For 9 crystals of space group P4mm we tabulate the mean nearest-neighbour distance, formation energy and density. These are computed results, obtained with optB88-vdW using SIESTA. We include the mean atomic mass for comparison, but it is derived from the formula rather than from the calculations.

```
crystal      mean nearest-neighbour distance (Å)  formation energy (eV/atom)  mean atomic mass (u)  density (g/cm³)
Zn4SbAs                                    2.731                      0.1584                 76.37             6.71
Zn2Ni2SbAs                                 2.587                     -0.0442                 74.14             8.01
TiAlCu2                                    2.565                     -0.2014                 50.49             6.02
LiLaZn4Ge4                                 2.650                     -0.2448                 69.79             5.81
Ni3Pt2MoSi6                                2.394                     -0.3322                 69.22             8.48
Ca2H2BrCl                                  2.525                     -1.8016                 32.92             3.05
LuScBr2O2                                  2.449                     -3.2119                 68.62             5.98
Ba2ZrTiO6                                  2.157                     -3.6706                 50.97             5.97
Ba2HfTiO6                                  2.156                     -3.7004                 59.70             7.08
```

The mean nearest-neighbour distance and the formation energy tend to rise together: a larger mean nearest-neighbour distance mostly goes with a higher formation energy. One case running against this is LiLaZn4Ge4, whose mean nearest-neighbour distance (2.650 Å) exceeds that of Zn2Ni2SbAs (2.587 Å) while its formation energy (-0.2448 eV/atom) is lower than that of Zn2Ni2SbAs (-0.0442 eV/atom). The mean formation energy is -3.5276 eV/atom among the 3 crystals that contain oxygen and -0.4110 eV/atom among those that do not.